Calculations with LDA in VASP 6.6.1 gave the ionisation energy, electron affinity and minimum direct gap of 7 films with (001) faces, which are listed in the table. Structure relaxation had been done earlier with r2SCAN.

\begin{tabular}{lrrrrr}
\hline
crystal & crystal structure & film & ionisation energy (eV) & electron affinity (eV) & minimum direct gap (eV) \\
\hline
CsReO4(001) & I4\_1/amd & 7.3 Å & 7.6 & 3.3 & 4.3 \\
CsAgCl2(001) & Cmcm & 8.3 Å & 5.7 & 3.2 & 2.6 \\
GeO2(001) & P4\_12\_12 & 10.8 Å & 8.3 & 6.1 & 2.1 \\
CsI3(001) & Pnma & 10.1 Å & 6.1 & 4.2 & 1.9 \\
GaAs(001) & Pa-3 & 3.5 Å & 5.7 & 4.1 & 1.8 \\
Hf2N2O(001) & C2/c & 9.6 Å & 3.0 & 2.3 & 0.9 \\
Sc2AlN3(001) & I4/mmm & 6.5 Å & 3.3 & 2.7 & 0.6 \\
\hline
\end{tabular}

Where the ionisation energy was higher, the minimum direct gap was usually larger too. CsI3(001) (ionisation energy 6.1 eV, minimum direct gap 1.9 eV) and CsAgCl2(001) (ionisation energy 5.7 eV, minimum direct gap 2.6 eV) did not fit: the crystal with the higher ionisation energy had the smaller minimum direct gap. For the 3 entries that contain caesium, the mean minimum direct gap came to 2.9 eV. For the others it came to 1.4 eV.